### Results for formation energy and maximum atomic spin moment of crystals of space group Cmce

The following table gives the calculated formation energy and maximum atomic spin moment of 10 crystals of space group Cmce. The calculations were carried out with PBE+U in VASP 6.6.1. The mean atomic mass is included for comparison. It is obtained from the formula rather than from the calculations.

```
crystal    mean atomic mass (u)  formation energy (eV/atom)  max. spin moment of an atom (μB)
KMnF5                      27.0                       −2.72                               3.0
VMn2O6                     28.5                       −1.77                               4.0
Mn3Fe2O8                   31.1                       −1.78                               4.2
Mn2Fe3O8                   31.2                       −1.60                               4.2
NiSnBO4                    36.0                       −1.93                               1.8
CsRbVO3                    52.9                       −2.21                               0.9
Cs2MnO3                    61.5                       −1.78                               3.1
CsBaVO3                    61.5                       −2.44                               1.8
CsBaCrO3                   61.7                       −2.23                               3.0
Eu2Ge4Sn3                 105.6                       −0.25                               6.7
```

The values of the maximum atomic spin moment extend from 0.9 μB, obtained for CsRbVO3, up to 6.7 μB, obtained for Eu2Ge4Sn3. In general, a larger maximum atomic spin moment is accompanied by a higher formation energy, although the relation is not strict.

Comparison of KMnF5 with CsRbVO3 shows a departure from this pattern. The maximum atomic spin moment of KMnF5 is larger (3.0 μB compared with 0.9 μB), whereas its formation energy is lower (−2.72 eV/atom compared with −2.21 eV/atom). Another deviation is observed for CsBaCrO3 and NiSnBO4. Of the two, the larger maximum atomic spin moment belongs to CsBaCrO3, at 3.0 μB against 1.8 μB, whereas the formation energy of CsBaCrO3 is lower, at −2.23 eV/atom against −1.93 eV/atom. The mean maximum atomic spin moment is 2.2 μB among the 4 crystals that contain caesium and 4.0 μB among the remaining ones.